Density and lattice parameter a of crystals of space group P-6m2 that contain carbon

For 11 crystals of space group P-6m2 that contain carbon, density and lattice parameter a were calculated with AM05 in VASP, and the table gives the results.

| crystal | density (g/cm³) | a (Å) |
|---|---|---|
| Li6CS | 1.5 | 3.968 |
| MgSc2C2 | 3.0 | 3.622 |
| Al2CO | 3.2 | 3.454 |
| K2Zn2CO | 3.5 | 3.522 |
| Cd3Sn3B2C2 | 7.0 | 3.825 |
| Ti2TaSiC2 | 7.6 | 3.068 |
| Nb4VC2N3 | 7.8 | 2.932 |
| Nb4MoC2N3 | 8.4 | 2.937 |
| TaNb4C2N3 | 9.5 | 2.966 |
| Nb4WC2N3 | 9.7 | 2.939 |
| Hf4AlGeC2 | 11.0 | 3.243 |

A higher density tends to go with a smaller lattice parameter a, with some exceptions. The tendency fails for Hf4AlGeC2 and Nb4VC2N3: density 11.0 g/cm³ against 7.8 g/cm³, lattice parameter a 3.243 Å against 2.932 Å. The crystal with the higher density, Hf4AlGeC2, has the larger lattice parameter a.

Mean lattice parameter a: 2.944 Å for the 4 crystals that contain niobium, 3.529 Å for the others. The largest lattice parameter a is that of Li6CS, at 3.968 Å, and the smallest is that of Nb4VC2N3, at 2.932 Å.